## Change in volume per atom and maximum gap near the Fermi level calculated for point defects in crystals that contain lead

This memo collects calculated change in volume per atom and maximum gap near the Fermi level for 9 point defects in crystals that contain lead. The calculations were run with PBEsol in VASP 6.6.1.

```json
[
  {"crystal": "Si5PbN8", "crystal structure": "R-3m", "defect": "O-doped, cell of 28 atoms", "change in volume (%)": 13.6, "max. gap near the Fermi level (eV)": 0.5},
  {"crystal": "PbF2", "crystal structure": "R-3m", "defect": "Se-doped, −3% biaxial strain in the (111) plane, cell of 24 atoms", "change in volume (%)": 9.1, "max. gap near the Fermi level (eV)": 2.9},
  {"crystal": "Sn2Pb3S5", "crystal structure": "C2/m", "defect": "Se-doped, cell of 30 atoms", "change in volume (%)": 1.8, "max. gap near the Fermi level (eV)": 0.3},
  {"crystal": "CaPbS2", "crystal structure": "R-3m", "defect": "As-doped, cell of 28 atoms", "change in volume (%)": 0.4, "max. gap near the Fermi level (eV)": 1.5},
  {"crystal": "Cs2PbO3", "crystal structure": "Cmc2_1", "defect": "Sb-doped, cell of 36 atoms", "change in volume (%)": 0.3, "max. gap near the Fermi level (eV)": 1.4},
  {"crystal": "PbSe", "crystal structure": "rock salt", "defect": "Ge-doped, cell of 32 atoms", "change in volume (%)": -0.9, "max. gap near the Fermi level (eV)": 0.2},
  {"crystal": "ZrTiPb2O6", "crystal structure": "I4mm", "defect": "V-doped, cell of 40 atoms", "change in volume (%)": -1.5, "max. gap near the Fermi level (eV)": 1.2},
  {"crystal": "MgPbSeS", "crystal structure": "R3m", "defect": "Ga-doped, cell of 28 atoms", "change in volume (%)": -1.9, "max. gap near the Fermi level (eV)": 0.5},
  {"crystal": "Pb2TeSe", "crystal structure": "R-3m", "defect": "Li-doped, cell of 28 atoms", "change in volume (%)": -2.2, "max. gap near the Fermi level (eV)": 0.6}
]
```

- Knowing the change in volume per atom of a crystal in this table says little about its maximum gap near the Fermi level.
- At the upper end of the change in volume per atom values is O-doped Si5PbN8, with 13.6 %. At the lower end is Li-doped Pb2TeSe, with −2.2 %.
- Of the crystals in the table, 3 contain selenium. Their mean change in volume per atom is −1.7 %, while the remaining crystals average 3.9 %.